Crystals that contain molybdenum: densities

This table holds calculated densities for 8 crystals that contain molybdenum. The method is r2SCAN, the program VASP 6.6.1. The mean atomic mass follows directly from each formula.

```
crystal              density (g/cm³)  mean atomic mass (u)
Mo2AlC (P6_3/mmc)              7.247                 57.72
TiMoSi4 (P2_1/m)               4.976                 42.69
TiMo3N4 (P2/m)                 8.207                 48.97
TiCu2Mo (P4mm)                 8.072                 67.73
NbMo2 (cubic Laves)            9.202                 94.94
TaNbMo3 (R3m)                 11.284                112.34
Mo8N5 (P-4m2)                  9.264                 64.43
CaMoO3 (I4/mcm)                5.135                 36.80
```

A higher mean atomic mass tends to go with a higher density. Exceptions exist. For Mo2AlC, the mean atomic mass is 57.72 u and the density 7.247 g/cm³, for TiMo3N4 they are 48.97 u and 8.207 g/cm³, so the mean atomic mass of Mo2AlC is higher while its density is lower. The lower density of Mo2AlC compared with TiMo3N4 comes from its volume per atom, 13.23 Å³ against 9.91 Å³. This more than offsets its heavier atoms. The highest density in the table belongs to TaNbMo3, 11.284 g/cm³, the lowest to TiMoSi4, 4.976 g/cm³.